Point defects in crystals that contain hydrogen: distance to the site's neighbours and change in volume per atom

The table lists distance to the site's neighbours and change in volume per atom for 11 point defects in crystals that contain hydrogen, all calculated with PBEsol in GPAW.

```
crystal  crystal structure                                              defect  mean distance to neighbours (Å)  change in volume (%)
MoH               P4_2/mmc                                             12.5% F                             2.06                  6.37
ScTiH4                R-3m                          Nb-doped, cell of 24 atoms                             1.95                  1.00
Ca2AsH              P4/mmm                          Ge-doped, cell of 32 atoms                             3.04                  0.25
ScTaH2                Pmmm  12.5% Bi, −0.75% biaxial strain in the (001) plane                             2.86                  1.20
Hf2HC                 R-3m                           P-doped, cell of 28 atoms                             2.44                  3.44
BaGa2H2              P-3m1                          Si-doped, cell of 30 atoms                             1.58                 -0.79
Li3AlH6                R-3                          Hg-doped, cell of 40 atoms                             1.92                  3.21
LuH2              fluorite                           N-doped, cell of 24 atoms                             2.14                  2.89
LiHS                Pmc2_1                                              25% Mn                             2.38                 -5.94
KMgH3     cubic perovskite                          Ba-doped, cell of 40 atoms                             2.76                  3.13
TaVH                    Cm                                            12.5% Nb                             2.05                 -0.11
```

Looking at the distance to the site's neighbours alone, the range runs from 1.58 Å for Si-doped BaGa2H2 to 3.04 Å for Ge-doped Ca2AsH. In this table the change in volume per atom and the distance to the site's neighbours show no clear relation.